# Elastic constant C13 and Poisson's ratio of crystals that contain potassium

Below are 13 crystals that contain potassium. For each, elastic constant C13 and Poisson's ratio were computed with PET-MAD-S 1.6 in UPET.

| crystal | structure | C13 (GPa) | Poisson's ratio |
|---|---|---|---|
| K2ZnCdP2 | P-6m2 | 12.35 | 0.2273 |
| KLuF4 | R-3m | 32.54 | 0.2795 |
| K6NbVSe8 | R3 | 12.41 | 0.3675 |
| K2PtF4 | P4/mmm | 16.07 | 0.2868 |
| KGaF4 | I-4m2 | 17.04 | 0.2718 |
| K2AlF5 | P4/mmm | 14.18 | 0.2426 |
| KSr2AsI2 | P-6m2 | 12.15 | 0.2867 |
| K2Mg2SbP | P4mm | 14.96 | 0.2076 |
| KNaGa3 | I4/mmm | 14.50 | 0.2398 |
| K4HgAs2 | R-3m | 7.97 | 0.3166 |
| K4ZnAs2 | R-3m | 7.19 | 0.2768 |
| K2MgI4 | I4/mmm | 9.16 | 0.2953 |
| K2ZnSiSe4 | I-4 | 19.86 | 0.3175 |

K6NbVSe8 has the highest Poisson's ratio in the table, 0.3675. K2Mg2SbP has the lowest Poisson's ratio, 0.2076. In this table the elastic constant C13 neither rises nor falls with the Poisson's ratio in any clear way. KLuF4 and K4ZnAs2 have nearly the same Poisson's ratio, 0.2795 and 0.2768. Their elastic constant C13 differs clearly, 32.54 GPa against 7.19 GPa.